### Bulk modulus, volume per atom and band gap of crystals that contain caesium

Listed are 16 crystals that contain caesium and their bulk modulus, volume per atom and band gap. The calculations used PBE and were carried out in VASP 6.6.1.

| crystal | structure | bulk modulus (GPa) | volume per atom (Å³) | band gap (eV) |
|---|---|---|---|---|
| Cs2SnBr6 | Fm-3m | 7.8 | 39.555 | 1.455 |
| CsRbSnBr6 | F-43m | 8.4 | 38.255 | 1.384 |
| CsAu3O2 | P-3m1 | 9.2 | 28.926 | 1.925 |
| CsTlIBr | P4/mmm | 11.0 | 49.799 | 2.836 |
| Cs3BrCl2 | P-6m2 | 11.3 | 46.108 | 4.355 |
| Cs3KBr4 | Im-3m | 12.9 | 40.434 | 3.916 |
| CsRbGeF6 | F-43m | 15.0 | 20.163 | 5.971 |
| Cs3Rb2Ca2As3 | Imm2 | 17.4 | 39.441 | 0.169 |
| Cs2InAgBr6 | Fm-3m | 21.7 | 35.236 | 0.213 |
| Cs2SnPbCl6 | P4/mmm | 22.5 | 36.676 | 1.457 |
| CsHgCl3 | cubic perovskite | 28.0 | 31.528 | 0.000 |
| Cs2NaGaF6 | Fm-3m | 35.5 | 17.302 | 5.798 |
| CsPbF3 | cubic perovskite | 39.6 | 23.536 | 2.948 |
| CsRbNa4B2O6 | Pmm2 | 46.2 | 14.685 | 3.051 |
| CsAlSO | Imma | 53.0 | 24.595 | 2.996 |
| CsMnF3 | cubic perovskite | 60.0 | 16.869 | 2.015 |

Among these crystals, CsMnF3 has the highest bulk modulus (60.0 GPa) and Cs2SnBr6 the lowest bulk modulus (7.8 GPa). As a rule here, the bulk modulus is lower in crystals whose volume per atom is larger. Cs3Rb2Ca2As3 and CsAu3O2 go against this. Although Cs3Rb2Ca2As3 has the larger volume per atom of the two (39.441 Å³ and 28.926 Å³), its bulk modulus of 17.4 GPa is higher than the 9.2 GPa of CsAu3O2. Taken as a group, the 6 crystals that contain bromine have a mean bulk modulus of 12.2 GPa. The remaining crystals have a mean of 32.6 GPa.

Whether all of these crystals can be made is not answered by such calculations. Some exist only on paper.